Below you find the density, basal-plane product of resistivity and mean free path and volume per atom of 8 crystals of two elements. None of these values were measured. They were calculated with AM05 in SIESTA 5.4.2.

```
crystal  structure  density (g/cm³)  basal-plane product of resistivity and mean free path (×10⁻¹⁶ Ω m²)  volume per atom (Å³)
WN         WC type             16.3                                                                5.450                10.098
AlIn        P4/mmm              5.6                                                                5.944                21.010
AlCu          R-3m              5.7                                                                6.916                13.259
AgBi2         R-3m             11.1                                                                7.680                26.322
TiAl        P4/mmm              3.9                                                                8.043                15.846
AgPd        P4/mmm             11.4                                                                8.384                15.539
Ta2C     CdI2 type             15.3                                                               24.185                13.534
NbP        WC type              6.6                                                               44.441                15.574
```

The basal-plane product of resistivity and mean free path is largest for NbP. Its value is 44.441 ×10⁻¹⁶ Ω m². The basal-plane product of resistivity and mean free path is smallest for WN. Its value is 5.450 ×10⁻¹⁶ Ω m². The basal-plane product of resistivity and mean free path and the volume per atom do not follow each other in any clear way. Knowing one does not tell you the other in this table.